Calculated values (PBE, CP2K 2026.2) of the band gap, ionisation energy and electron affinity are tabulated for 14 films with (100) faces. The crystal structures had been relaxed beforehand with PBEsol.

| crystal | crystal structure | film | band gap (eV) | ionisation energy (eV) | electron affinity (eV) |
|---|---|---|---|---|---|
| Al2In2S5O(100) | C2 | 9.1 Å | 1.0 | 5.66 | 4.675 |
| AlGa4As5(100) | Imm2 | 8.1 Å | 1.0 | 4.99 | 3.963 |
| BaSrTiO4(100) | I4mm | 3.9 Å | 2.8 | 3.97 | 1.125 |
| RbTlO(100) | P4/nmm | 7.6 Å | 0.8 | 3.54 | 2.775 |
| Cs2NF(100) | Imm2 | 7.4 Å | 0.7 | 4.07 | 3.330 |
| Mg3Zn2HgO6(100) | C2 | 9.8 Å | 1.3 | 5.94 | 4.622 |
| Na3VO4(100) | I-42m | 5.0 Å | 2.6 | 4.51 | 1.902 |
| Al3Ga2Sb5(100) | C2 | 14.5 Å | 0.4 | 4.51 | 4.124 |
| RbAuO2(100) | Cmcm | 11.8 Å | 0.9 | 3.62 | 2.679 |
| CdPbSe2(100) | Pmn2_1 | 8.1 Å | 1.2 | 5.18 | 3.952 |
| NbAlO4(100) | C2/m | 5.8 Å | 3.6 | 7.58 | 3.965 |
| LaCuSeO(100) | P4/nmm | 8.0 Å | 1.6 | 3.58 | 2.024 |
| TiAg4S4(100) | I-42m | 5.9 Å | 1.3 | 5.88 | 4.532 |
| Al2Ga3Sb4P(100) | Imm2 | 4.2 Å | 0.6 | 4.76 | 4.191 |

Of all entries, the electron affinity is largest for Al2In2S5O(100), at 4.675 eV, and smallest for BaSrTiO4(100), at 1.125 eV. A tendency is seen for the electron affinity to be larger in crystals whose ionisation energy is higher. An exception is BaSrTiO4(100): its ionisation energy is higher than that of RbTlO(100) (3.97 eV against 3.54 eV), yet its electron affinity is smaller (1.125 eV against 2.775 eV). The 5 crystals that contain aluminium have a mean electron affinity of 4.184 eV, the others one of 2.993 eV.